# Point defects in crystals that contain nitrogen, calculated change in volume per atom and density of states near the Fermi level

The following change in volume per atom and density of states near the Fermi level of 13 point defects in crystals that contain nitrogen come from calculations I ran in Quantum ESPRESSO 7.5 with PBEsol.

```
crystal	crystal structure	defect	change in volume (%)	DOS within 0.4 eV of the Fermi level (states/eV per atom)
WN	WC type	25% O, +0.8% biaxial strain in the (0001) plane	2.0	0.47
WMoN2	P-6m2	16.7% Sn	4.8	0.46
HfTi3N4	R-3m	W-doped, cell of 32 atoms	-1.0	0.38
Ba3NaN	P6_3/mmc	C-doped, cell of 30 atoms	0.8	0.76
Ta3VW2N6	Pmm2	16.7% O	0.8	0.47
Ta2NbN3	P-6	Bi-doped, cell of 36 atoms	1.8	0.15
Hf2CN	P2/m	S-doped, cell of 24 atoms	3.7	0.25
GaInAsN	Pmm2	25% Si, −2% biaxial strain in the (100) plane	-2.8	0.17
ZrWN2	P-6m2	As-doped, cell of 32 atoms	4.3	0.44
Hf2Ti3CN4	I4mm	25% Zr	0.4	0.35
Zr2HfN3	P-3m1	8.33% C	0.7	0.30
Zr2Ti2CN3	R-3m	F-doped, cell of 32 atoms	1.0	0.33
ScTiN2	P3m1	16.7% S	8.8	0.32
```

The change in volume per atom and the density of states near the Fermi level do not follow each other in any clear way here. The density of states near the Fermi level ranges from 0.15 states/eV per atom for Bi-doped Ta2NbN3 to 0.76 states/eV per atom for C-doped Ba3NaN.